**Table of maximum atomic spin moment and distance to the site's neighbours for point defects in crystals that contain tellurium**

The table below lists the maximum atomic spin moment and distance to the site's neighbours of 7 point defects in crystals that contain tellurium, calculated with r2SCAN in the unnamed code.

```
crystal	crystal structure	defect	max. spin moment of an atom (μB)	mean distance to neighbours (Å)
Ga2Ag2Te3S	C2	P-doped, cell of 32 atoms	0.275	2.4062
ZnAg2GeTe4	I-4	V-doped, cell of 32 atoms	1.718	2.5931
MgTe	R3m	As-doped, cell of 42 atoms	0.397	2.6748
PbTe	rock salt	6.25% Re	0.879	2.7998
ZnTe	zinc blende	Zr-doped, cell of 32 atoms	1.187	2.8432
GeTe	R3m	Mo-doped, cell of 32 atoms	2.992	2.9279
CrTe	NiAs type	5.56% Br	3.918	2.9420
```

In general, the larger the maximum atomic spin moment, the larger the distance to the site's neighbours, although the trend is not strict. The trend does not hold for every pair. V-doped ZnAg2GeTe4 has the larger maximum atomic spin moment (1.718 μB against 0.879 μB), yet its distance to the site's neighbours is smaller than that of PbTe with 6.25% Re (2.5931 Å against 2.7998 Å).